For 7 point defects in crystals that contain tantalum, the maximum gap near the Fermi level and maximum atomic spin moment were calculated with PBEsol, using ABINIT, and are collected in the table.

| crystal | crystal structure | defect | max. gap near the Fermi level (eV) | max. spin moment of an atom (μB) |
|---|---|---|---|---|
| KLiTa2O6 | R3 | Li-on-Ta antisite (site 1 of 2), cell of 30 atoms | 2.10 | 0.937 |
| RbTaO3 | C2/m | 4.17% N | 2.37 | 0.613 |
| TaNbO5 | Pmc2_1 | N-doped, cell of 28 atoms | 1.14 | 0.575 |
| Li2TaNbO6 | R3 | Ta-on-Li antisite (site 2 of 2), cell of 40 atoms | 2.64 | 0.465 |
| LuYTa2O8 | P2 | Ti-doped, cell of 24 atoms | 3.64 | 0.120 |
| Rb2KTaO8 | I-42m | Rb vacancy, cell of 23 atoms | 3.24 | 0.112 |
| LiTaO3 | R3c | Zr-doped, cell of 40 atoms | 3.61 | 0.072 |

Where the maximum atomic spin moment is larger, the maximum gap near the Fermi level is usually smaller. One exception is given by the Li-on-Ta antisite in KLiTa2O6 and N-doped TaNbO5, with values of maximum atomic spin moment of 0.937 μB and 0.575 μB and values of maximum gap near the Fermi level of 2.10 eV and 1.14 eV. Here the crystal with the larger maximum atomic spin moment, the Li-on-Ta antisite in KLiTa2O6, has the larger maximum gap near the Fermi level. Of the listed crystals, Ti-doped LuYTa2O8 has the largest maximum gap near the Fermi level, at 3.64 eV, and N-doped TaNbO5 the smallest, at 1.14 eV.